The table lists the maximum gap near the Fermi level and distance to the site's neighbours of 8 point defects in crystals that contain selenium. All values were calculated with r2SCAN+D3(BJ) in VASP 6.6.1.

<table>
<tr><th>crystal</th><th>crystal structure</th><th>defect</th><th>max. gap near the Fermi level (eV)</th><th>mean distance to neighbours (Å)</th></tr>
<tr><td>Se</td><td>P3_221</td><td>3.7% P</td><td>0.5</td><td>2.3270</td></tr>
<tr><td>WSeS</td><td>P6_3mc</td><td>P-doped, cell of 24 atoms</td><td>0.7</td><td>2.4030</td></tr>
<tr><td>In2SeS</td><td>P6_3mc</td><td>P-doped, cell of 32 atoms</td><td>0.6</td><td>2.5062</td></tr>
<tr><td>PtSnSe3S</td><td>Pm</td><td>12.5% Al</td><td>0.5</td><td>2.5387</td></tr>
<tr><td>Al2TeSe</td><td>P3m1</td><td>Sb-doped, cell of 32 atoms</td><td>0.9</td><td>2.6290</td></tr>
<tr><td>Ga2In2TeSe3</td><td>P3m1</td><td>8.33% Cl</td><td>0.7</td><td>2.7027</td></tr>
<tr><td>SnSeS</td><td>P6_3mc</td><td>12.5% Cl</td><td>0.8</td><td>2.7618</td></tr>
<tr><td>Sn4Se7S</td><td>Pm</td><td>I-doped, cell of 24 atoms</td><td>0.9</td><td>3.0467</td></tr>
</table>

The distance to the site's neighbours tends to be larger in crystals whose maximum gap near the Fermi level is larger. P-doped WSeS and PtSnSe3S with 12.5% Al go against this tendency. The maximum gap near the Fermi level of P-doped WSeS is larger (0.7 eV against 0.5 eV), yet its distance to the site's neighbours is smaller (2.4030 Å against 2.5387 Å).